Table of mean nearest-neighbour distance, work function and surface energy for films that contain niobium

Calculated mean nearest-neighbour distance, work function and surface energy are given here for 15 films that contain niobium. The method is PBEsol, and the program is GPAW.

| crystal | crystal structure | film | mean nearest-neighbour distance (Å) | work function (eV) | surface energy (J/m²) |
|---|---|---|---|---|---|
| NbNi3(100) | Pmmn | 4.2 Å | 2.43 | 4.89 | 2.469 |
| NbRuO4(100) | Cmmm | 9.7 Å | 1.94 | 4.76 | 1.211 |
| TaNbAsP(010) | Cm | 6.7 Å | 2.48 | 4.73 | 2.690 |
| TaNbP2(100) | Imm2 | 9.9 Å | 2.47 | 4.71 | 3.029 |
| LiNbS2(10-10) | P6_3/mmc | 14.4 Å | 2.46 | 4.66 | 1.614 |
| Nb3Sn(111) | Cu3Au type | 9.6 Å | 2.85 | 4.63 | 1.833 |
| NbWSi2Ge2(010) | Cm | 9.8 Å | 2.60 | 4.60 | 2.501 |
| NbW2Si6(001) | Fmmm | 20.5 Å | 2.59 | 4.48 | 2.543 |
| NbGe2(0001) | P6_222 | 9.0 Å | 2.63 | 4.26 | 2.040 |
| Nb2GeS(010) | Imm2 | 5.2 Å | 2.50 | 4.24 | 2.224 |
| Ti2NbAl3(10-10) | P-3m1 | 3.9 Å | 2.67 | 4.12 | 2.060 |
| NbW(100) | Cmmm | 9.6 Å | 2.69 | 3.97 | 3.678 |
| NbP(110) | I4_1md | 10.6 Å | 2.47 | 3.95 | 2.517 |
| HfTi2Nb3C6(100) | C2/m | 6.6 Å | 2.16 | 3.86 | 1.824 |
| TiNbN2(001) | I4_1/amd | 4.3 Å | 2.11 | 2.96 | 1.500 |

The work function does not follow the mean nearest-neighbour distance in any clear way here. Averaged over the 3 crystals that contain titanium, the work function is 3.65 eV. Averaged over the others, it is 4.49 eV. At 4.89 eV, NbNi3(100) has the largest work function in the table. At the other end stands TiNbN2(001), with 2.96 eV.